The effective hole mass and maximum atomic spin moment of 8 crystals that contain chromium are collected here. Each value is the result of a calculation with rev-vdW-DF2 in VASP.

\begin{tabular}{lrr}
\hline
crystal & hole mass (mₑ) & max. spin moment of an atom (μB) \\
\hline
CrAgP2Se6 (C2) & 0.65 & 2.8 \\
Cr3AlCl4O4 (Amm2) & 1.00 & 2.8 \\
CrCuP2S6 (C2) & 0.98 & 2.8 \\
CrBr3 (R-3) & 2.77 & 2.9 \\
CrClO (Pmmn) & 0.84 & 2.8 \\
Cr2Br3Cl3 (R3) & 2.79 & 2.9 \\
Cr3InCl4O4 (Fmm2) & 1.21 & 2.9 \\
Cr2I3Cl3 (Amm2) & 2.13 & 2.9 \\
\hline
\end{tabular}

As a rule here, the effective hole mass is larger in crystals whose maximum atomic spin moment is larger. Cr2Br3Cl3 has the largest effective hole mass in the table, 2.79 mₑ. The smallest effective hole mass belongs to CrAgP2Se6, at 0.65 mₑ. Splitting the table helps here. The 3 crystals that contain oxygen have a mean effective hole mass of 1.02 mₑ, the others one of 1.86 mₑ.

These results say nothing about whether each crystal can actually be made. Some are known only from calculations.